**Crystals of space group Cmcm: formation energy and electronic permittivity**

Below are 8 crystals of space group Cmcm with their formation energy and electronic permittivity, all calculated with r2SCAN using the unnamed code.

| crystal | formation energy (eV/atom) | electronic relative permittivity |
|---|---|---|
| NaBF4 | -3.1778 | 1.757 |
| MgSiO3 | -2.8228 | 3.183 |
| MgGeO3 | -2.2106 | 3.648 |
| MgSnO3 | -2.1647 | 3.800 |
| SrTe2O6 | -1.6181 | 4.108 |
| BaTe2O6 | -1.6806 | 4.156 |
| AgCl | -0.6136 | 4.857 |
| Mg3SeS2 | -1.5822 | 5.219 |

The formation energy ranges from -3.1778 eV/atom for NaBF4 to -0.6136 eV/atom for AgCl. Crystals with a higher formation energy mostly have a higher electronic permittivity.

SrTe2O6 and BaTe2O6 go against it. Although the formation energy of SrTe2O6 (-1.6181 eV/atom) is higher than that of BaTe2O6 (-1.6806 eV/atom), its electronic permittivity (4.108) is lower than the 4.156 of BaTe2O6. The formation energy grows at every step along MgSiO3 -2.8228 eV/atom, MgGeO3 -2.2106 eV/atom, MgSnO3 -2.1647 eV/atom, where one element moves down its group.